### A table of crystals that contain lead with shear modulus and volume per atom

The shear modulus and volume per atom below are computed values. We got them with MACE-MPA-0 in MACE 0.3.16, for 13 crystals that contain lead.

| crystal | structure | shear modulus (GPa) | volume per atom (Å³) |
|---|---|---|---|
| GeSn2Pb2 | R3m | 8.4 | 35.651 |
| GeSnPb2 | P-4m2 | 7.8 | 35.546 |
| Ge5Sn2Pb3 | I-4m2 | 13.7 | 30.665 |
| Ge3Pb4C | Amm2 | 15.7 | 28.398 |
| SnPb3S4 | Cmmm | 24.2 | 26.721 |
| Li2SnPb | P4/mmm | 14.1 | 21.845 |
| Ta3Nb3Pb2 | Pmm2 | 59.3 | 19.119 |
| Ba3Nb2PbO9 | P-3m1 | 44.8 | 16.727 |
| Ba2Zr4SnPbO12 | Amm2 | 56.6 | 15.329 |
| PbSb2O6 | P-31m | 43.3 | 15.287 |
| BaTiSnPbO6 | Imm2 | 34.2 | 15.185 |
| Ca2SnPbO6 | C2/m | 58.3 | 13.777 |
| SrTi2PbO6 | Cmcm | 86.3 | 12.420 |

Which crystal has the largest volume per atom? That's GeSn2Pb2, at 35.651 Å³. The smallest belongs to SrTi2PbO6, at 12.420 Å³. Put the volume per atom next to the shear modulus. Mostly, when one goes up, the other goes down.

But look at Ta3Nb3Pb2 and BaTiSnPbO6. Ta3Nb3Pb2 has the larger volume per atom, 19.119 Å³ against 15.185 Å³. Yet its shear modulus is higher: 59.3 GPa against 34.2 GPa. Split the table. The 4 crystals that contain germanium have a mean volume per atom of 32.565 Å³. The others have 17.379 Å³.